For 9 crystals that contain vanadium we compute the formation energy, band gap on the k-point mesh and volume per atom with PBE+U in VASP. The table gives the values. Gaps under 0.1 eV are given as zero. Whether each crystal can be made lies outside what these calculations show, and some exist only on paper.

```
crystal     structure  formation energy (eV/atom)  gap on the k-point mesh (eV)  volume per atom (Å³)
NaYV2O6        Pmn2_1                      −2.823                          1.10                 11.07
La4TiV2O12         P1                      −3.449                          1.60                 12.47
SrLaVO4          Aem2                      −3.236                          1.68                 14.12
Ba2SrVO5       I4/mcm                      −2.886                          1.43                 17.27
Cs2Li3VO4        Ibam                      −2.012                          1.83                 15.86
V2Mn9CrO16       C2/m                      −2.170                          0.39                 12.01
SrV2Sb2O9        Aea2                      −2.309                          2.07                 14.90
CsVO2F2          Pnma                      −2.736                          3.56                 21.86
Sr2ScVO6       P2_1/c                      −3.233                          1.60                 12.61
```

CsVO2F2 has the largest band gap on the k-point mesh in the table (3.56 eV), and V2Mn9CrO16 has the smallest band gap on the k-point mesh (0.39 eV). In most cases a larger volume per atom comes with a larger band gap on the k-point mesh. A comparison of Ba2SrVO5 and SrLaVO4 runs against this tendency. Ba2SrVO5 has the larger volume per atom of the two (17.27 Å³ against 14.12 Å³), while its band gap on the k-point mesh (1.43 eV) is smaller than that of SrLaVO4 (1.68 eV).